Below are 15 point defects in crystals that contain iodine with their gap between filled and empty levels and maximum atomic spin moment. All values come from HSE06 calculations run in VASP. Structures come from an earlier relaxation with PBE.

```
crystal     crystal structure                                                            defect  gap between filled and empty levels (eV)  max. spin moment of an atom (μB)
Rb2PtI6                 Fm-3m                                  O interstitial, cell of 37 atoms                                      0.31                             1.324
Li4IN                    R-3m                                                          6.25% Ni                                      1.49                             0.873
MgI2                        –                                 Te-doped, sheet, cell of 36 atoms                                      0.86                             0.410
Cs2SnI3Br3               Fmm2                                                           16.7% S                                      1.40                             0.378
CdI2                        –                                 Tl-doped, sheet, cell of 36 atoms                                      0.61                             0.257
RbI                 rock salt                                 Cu interstitial, cell of 33 atoms                                      0.85                             0.242
Zn2PI                       –                 Zn vacancy (3-fold site), sheet, cell of 35 atoms                                      0.76                             0.240
AgI                     I-4m2  S-doped, +3% biaxial strain in the (001) plane, cell of 32 atoms                                      0.26                             0.238
CuAgHgI4                 P222                                        Ga-doped, cell of 28 atoms                                      0.25                             0.230
LiIO3                    P6_3                                Li-on-I antisite, cell of 30 atoms                                      0.00                             0.218
Na3LiI4                 P-43m                                 Cu interstitial, cell of 33 atoms                                      0.65                             0.207
ScSnSe2I                I-4m2                                        Al-doped, cell of 25 atoms                                      0.04                             0.108
CuAg3I4                 P-43m                                  H interstitial, cell of 33 atoms                                      0.71                             0.107
CsI                 CsCl type                                 Cs interstitial, cell of 33 atoms                                      0.00                             0.017
K4I3Cl                  Pm-3m                                      Cl vacancy, cell of 31 atoms                                      0.10                             0.004
```

The gap between filled and empty levels mostly follows the maximum atomic spin moment. A crystal whose maximum atomic spin moment is larger usually also has a larger gap between filled and empty levels. The O interstitial in Rb2PtI6 and the Cu interstitial in RbI break the pattern. The O interstitial in Rb2PtI6 has the larger maximum atomic spin moment, 1.324 μB to 0.242 μB, but its gap between filled and empty levels is smaller, 0.31 eV to 0.85 eV. Similar maximum atomic spin moments do not imply similar gaps between filled and empty levels: Al-doped ScSnSe2I and the H interstitial in CuAg3I4 have maximum atomic spin moments of 0.108 μB and 0.107 μB but gaps between filled and empty levels of 0.04 eV and 0.71 eV.